Lattice parameter c and volume per atom of crystals of space group Ibam

Listed below are 7 crystals of space group Ibam together with their lattice parameter c and volume per atom. These values were obtained from calculations with PBEsol performed in GPAW.

| crystal | c (Å) | volume per atom (Å³) |
|---|---|---|
| ZnSiO3 | 5.51 | 14.2 |
| Na2MgSe2 | 6.32 | 25.1 |
| Li3AuS2 | 6.29 | 16.9 |
| Zr | 6.14 | 22.4 |
| Cs2SiAs2 | 6.41 | 34.9 |
| WSiGe | 4.60 | 14.2 |
| Rb2MnTe2 | 6.99 | 38.3 |

A similar lattice parameter c did not imply a similar volume per atom: Na2MgSe2 and Cs2SiAs2, with 6.32 Å and 6.41 Å, had a volume per atom of 25.1 Å³ and 34.9 Å³ respectively. A tendency was apparent for the volume per atom to be larger in crystals whose lattice parameter c was larger. This did not hold for Li3AuS2 and Zr. The lattice parameter c of Li3AuS2, 6.29 Å, exceeded that of Zr, 6.14 Å, but the volume per atom of Li3AuS2 was smaller, at 16.9 Å³ against 22.4 Å³.